**The band gap and mean nearest-neighbour distance of films that contain gallium**

This table gathers the band gap and mean nearest-neighbour distance of 9 films that contain gallium, all computed at the r2SCAN level with GPAW.

\begin{tabular}{lrrrr}
\hline
crystal & crystal structure & film & band gap (eV) & mean nearest-neighbour distance (Å) \\
\hline
LuGa3(111) & Cu3Au type & 4.8 Å & 0.000 & 2.6717 \\
GaFe(110) & CsCl type & 10.2 Å & 0.000 & 2.5512 \\
MgScGa(110) & half-Heusler & 6.8 Å & 0.000 & 2.7497 \\
GaIn2Sb2As(11-20) & P3m1 & 6.6 Å & 0.470 & 2.6440 \\
Ga2AsP(11-20) & R3m & 6.0 Å & 0.624 & 2.3759 \\
GaAs(001) & Pa-3 & 10.6 Å & 0.918 & 2.4039 \\
Ga2InAs3(010) & Imm2 & 12.5 Å & 1.061 & 2.4730 \\
Ga2GeS(110) & I-42d & 15.8 Å & 1.227 & 2.4101 \\
GaP(110) & zinc blende & 7.8 Å & 1.557 & 2.3449 \\
\hline
\end{tabular}

Broadly speaking, band gap and mean nearest-neighbour distance move in opposite directions in this table. One departure from the rule concerns Ga2InAs3(010) and Ga2AsP(11-20). Although Ga2InAs3(010) has the larger band gap (1.061 eV, compared with 0.624 eV), its mean nearest-neighbour distance of 2.4730 Å is larger than the 2.3759 Å of Ga2AsP(11-20). Among these crystals, MgScGa(110) has the largest mean nearest-neighbour distance, at 2.7497 Å, and GaP(110) the smallest, at 2.3449 Å.